### Point defects in crystals that contain palladium: calculated defect formation energy and density of states near the Fermi level

The table lists the defect formation energy and density of states near the Fermi level of 6 point defects in crystals that contain palladium, as calculated with r2SCAN+D3(BJ) in VASP 6.6.1.

```
crystal,crystal structure,defect,defect formation energy (eV),DOS within 0.4 eV of the Fermi level (states/eV per atom)
PdF5,C2/c,"H interstitial, cell of 37 atoms",-3.36,0.76
TaNbPdS6,Cm,"Ta interstitial, cell of 28 atoms",-0.55,0.27
PdBi2,I4/mmm,"Bi vacancy, cell of 26 atoms",0.21,0.35
PdPt5Se12,C2/m,"Pt interstitial, cell of 37 atoms",1.58,0.31
Nb2PdS3O3,Cm,"O vacancy (site 2 of 3), cell of 26 atoms",3.11,0.14
Ta2PdSe3S3,Cm,"Ta vacancy (next to 3 S and 4 Se), cell of 26 atoms",6.24,0.19
```

Of all crystals listed, the H interstitial in PdF5 has the highest density of states near the Fermi level (0.76 states/eV per atom), while the O vacancy in Nb2PdS3O3 has the lowest (0.14 states/eV per atom). The table shows a tendency for the defect formation energy to be lower in crystals whose density of states near the Fermi level is higher. The tendency does not hold for every pair. For the Bi vacancy in PdBi2, the density of states near the Fermi level is higher than for the Ta interstitial in TaNbPdS6 (0.35 states/eV per atom and 0.27 states/eV per atom), but the defect formation energy is higher (0.21 eV and -0.55 eV). The energies listed are those of neutral defects, with the pure elements as the reservoir for exchanged atoms.